For 7 crystals that contain bismuth, we collect here the band gaps as calculated with PBE0 using VASP 6.6.1. We used crystal structures relaxed earlier with LDA. Note on the columns: the mean atomic mass is derived from the formula, not from the calculations.

| crystal | structure | band gap (eV) | mean atomic mass (u) |
|---|---|---|---|
| Bi2Sb2Te5Se | P1 | 0.983 | 137.8 |
| Bi4Sb4Te10SeS | P1 | 1.025 | 135.5 |
| Bi2Sb2Te5S | P1 | 1.062 | 133.2 |
| Cs2TlBiF6 | Fm-3m | 4.107 | 79.3 |
| Cs2InBiF6 | Fm-3m | 2.938 | 70.4 |
| Cs2AgBiF6 | Fm-3m | 4.852 | 69.7 |
| Cs2RbBiF6 | Fm-3m | 6.793 | 67.4 |

There is a general trend for the band gap to be smaller where the mean atomic mass is higher. Still, there are departures from the trend, such as Cs2TlBiF6 and Cs2InBiF6. Here Cs2TlBiF6 has the higher mean atomic mass, at 79.3 u against 70.4 u, while its band gap is larger, at 4.107 eV against 2.938 eV. The largest band gap in the table belongs to Cs2RbBiF6 (6.793 eV), and the smallest to Bi2Sb2Te5Se (0.983 eV). The mean band gap is 1.023 eV among the 3 crystals that contain tellurium and 4.673 eV among the rest.